For 6 sheets that contain sulfur, the ionisation energy and electron affinity given below were calculated with PW91 in GPAW 26.7.0. Structural relaxation preceded these calculations and used PBE+D3(BJ).

| crystal | form | ionisation energy (eV) | electron affinity (eV) |
|---|---|---|---|
| WMo2S6 | single layer | 5.940 | 4.140 |
| ZrHf3Se7S | single layer | 5.539 | 5.159 |
| Hf3TiSe7S | single layer | 5.547 | 5.214 |
| Hf2SnS6 | 2 layers | 6.590 | 5.656 |
| TiSeS | single layer | 6.216 | 5.728 |
| ZrSnS4 | 2 layers | 6.588 | 6.487 |

Crystals with a higher ionisation energy tend to have a larger electron affinity as well. The trend does not hold for WMo2S6 relative to ZrHf3Se7S. The ionisation energy is higher for WMo2S6 (5.940 eV) than for ZrHf3Se7S (5.539 eV), while the electron affinity is smaller for WMo2S6 (4.140 eV) than for ZrHf3Se7S (5.159 eV). The ionisation energy ranges from 5.539 eV for ZrHf3Se7S to 6.590 eV for Hf2SnS6. Crystals that contain selenium, 3 in number, average 5.767 eV in ionisation energy, while the remainder average 6.373 eV.